For 7 films with (100) faces, the table gives the density of states near the Fermi level and work function as calculated with SOGGA. The calculations were run in VASP. Before these calculations, the structures had been relaxed with a different method, r2SCAN.

```
crystal,crystal structure,film,DOS within 0.2 eV of the Fermi level (states/eV per atom),work function (eV)
Cu3SbTe4(100),I-42m,15.1 Å,0.5,4.862
ThPt2B2C(100),I4/mmm,7.6 Å,0.7,4.432
V8N(100),P4_2/mnm,17.2 Å,1.1,4.673
Nb8Au(100),I4/mmm,9.7 Å,1.3,3.816
Ti2MoGe2(100),P4/mbm,13.2 Å,0.7,4.240
Ni2PtRu3(100),Pmma,5.6 Å,1.6,4.946
InSnBi(100),I4mm,3.6 Å,0.6,3.962
```

The work function ranges from 3.816 eV for Nb8Au(100) to 4.946 eV for Ni2PtRu3(100). The values in the table do not show any clear tendency linking the density of states near the Fermi level with the work function.